# Table of volumes per atom for crystals of space group P6_3/mmc that contain platinum

The following table gives volumes per atom for 6 crystals of space group P6_3/mmc that contain platinum, as calculated by the unnamed code at the PBE level. The mean atomic mass listed for each crystal follows directly from its formula.

| crystal | mean atomic mass (u) | volume per atom (Å³) |
|---|---|---|
| Al2Pt | 83.01 | 19.29 |
| Fe4Pt | 83.69 | 13.02 |
| PtS2 | 86.40 | 19.71 |
| FePt | 125.46 | 16.94 |
| RbPt3 | 167.68 | 27.83 |
| CsBaPt3 | 171.10 | 32.70 |

- The data show a general tendency for mean atomic mass to increase as volume per atom increases.
- One exception: volume per atom is 19.29 Å³ for Al2Pt and 13.02 Å³ for Fe4Pt, while mean atomic mass is 83.01 u for Al2Pt and 83.69 u for Fe4Pt, so the mean atomic mass of Al2Pt is lower despite its larger volume per atom.
- Among the crystals listed, volume per atom is largest for CsBaPt3 and smallest for Fe4Pt, with 32.70 Å³ and 13.02 Å³ respectively.